A table of minimum direct gaps for crystals that contain gallium

In this section we turn to 8 crystals that contain gallium, whose minimum direct gaps were calculated with PBEsol using Quantum ESPRESSO 7.5 and are set out in the table below. Unlike the other columns, the mean atomic mass requires no calculation of this kind, since it is fixed by the formula alone.

```
crystal,mean atomic mass (u),minimum direct gap (eV)
Ga3InAs2P2 (Pmm2),67.0,0.57
Y2GaTlO6 (R3),54.8,1.73
Ga3P2N (Cc),47.5,1.07
AlGa5N6 (R3),38.3,2.26
ScAl2GaS6 (R3),36.1,1.57
GaAlN2 (C2/m),31.2,2.31
Mg2ScGa3O8 (R-3m),30.8,3.29
Al4GaN5 (R-3m),24.8,4.02
```

Among these crystals the minimum direct gap is largest for Al4GaN5, at 4.02 eV, and smallest for Ga3InAs2P2, at 0.57 eV. A tendency can be seen between the two properties, in that a higher mean atomic mass usually comes with a smaller minimum direct gap. Compare Y2GaTlO6 and Ga3P2N. Although the mean atomic mass of Y2GaTlO6 is higher (54.8 u against 47.5 u), its minimum direct gap (1.73 eV) is larger than the 1.07 eV of Ga3P2N.